Computed maximum shift of a host atom and defect formation energy for point defects in crystals that contain caesium

Using PET-OMat-S in UPET 0.3.1, we computed the maximum shift of a host atom and defect formation energy of 14 point defects in crystals that contain caesium. The table summarizes what came out.

| crystal | crystal structure | defect | max. shift of a host atom (Å) | defect formation energy (eV) |
|---|---|---|---|---|
| Cs2IBr | I4/mmm | I-on-Br antisite, −0.8% biaxial strain in the (001) plane, cell of 32 atoms | 0.057 | 0.5 |
| Cs2PdCl4 | P4/mmm | Pd vacancy, cell of 27 atoms | 0.466 | 3.3 |
| Cs2HfI6 | Fm-3m | Hf vacancy, cell of 35 atoms | 1.768 | 6.8 |
| CsI | CsCl type | Cs interstitial, cell of 33 atoms | 1.273 | 1.4 |
| Cs2PtC2 | P-3m1 | Cs vacancy, cell of 29 atoms | 0.308 | 0.9 |
| Cs3AlF6 | Fm-3m | Al vacancy, cell of 39 atoms | 0.356 | 16.3 |
| CsGeI3 | R3m | Cs vacancy, cell of 44 atoms | 0.166 | 3.0 |
| Cs4PBr | R-3m | P vacancy, cell of 23 atoms | 0.294 | 1.2 |
| Cs2SiF6 | Fm-3m | Cu interstitial, cell of 37 atoms | 0.028 | 3.6 |
| Cs2InAgBr6 | Fm-3m | In vacancy, cell of 39 atoms | 0.317 | 3.6 |
| Cs2CrAgCl6 | P-3m1 | Cs interstitial, cell of 31 atoms | 1.167 | -0.8 |
| CsKIBr | Pmm2 | Br vacancy, +1% biaxial strain in the (100) plane, cell of 31 atoms | 0.618 | 3.4 |
| CsCaCl3 | Cmmm | Cs vacancy, −1.5% biaxial strain in the (110) plane, cell of 29 atoms | 0.498 | 4.6 |
| Cs2Ni3Se4 | Fmmm | Ni interstitial, cell of 37 atoms | 1.138 | 1.7 |

The largest maximum shift of a host atom in the table belongs to the Hf vacancy in Cs2HfI6, and the smallest maximum shift of a host atom belongs to the Cu interstitial in Cs2SiF6. There is no clear connection here between defect formation energy and maximum shift of a host atom. We consider neutral defects only, and the energies assume atoms are exchanged with the pure elements.